**Crystals of space group P2: lattice parameter b and minimum direct gap**

Listed below are 14 crystals of space group P2 with their lattice parameter b and minimum direct gap, as obtained from PBE calculations in SIESTA.

| crystal | b (Å) | minimum direct gap (eV) |
|---|---|---|
| ZrSiGeO6 | 6.19 | 4.42 |
| LuYTa2O8 | 5.49 | 4.35 |
| LaLuTa2O8 | 5.66 | 4.13 |
| LuScTa2O8 | 5.75 | 3.97 |
| LuTa2AlO8 | 5.69 | 3.82 |
| LaTa2AlO8 | 5.73 | 3.72 |
| Y2TaNbO8 | 5.50 | 3.66 |
| ZrHf2SiO8 | 5.52 | 3.58 |
| MgCdW2O8 | 5.89 | 3.05 |
| ZrHfGe2O8 | 5.52 | 3.03 |
| HfSi2SnO8 | 5.43 | 2.87 |
| SiGeSnO6 | 6.05 | 2.46 |
| NaAlMo2O8 | 5.78 | 2.29 |
| AlAuMo2O8 | 5.78 | 0.56 |

The lattice parameter b and the minimum direct gap appear to be unrelated for the crystals listed here. The 3 crystals that contain hafnium have a mean lattice parameter b of 5.49 Å, the remaining ones a mean of 5.77 Å.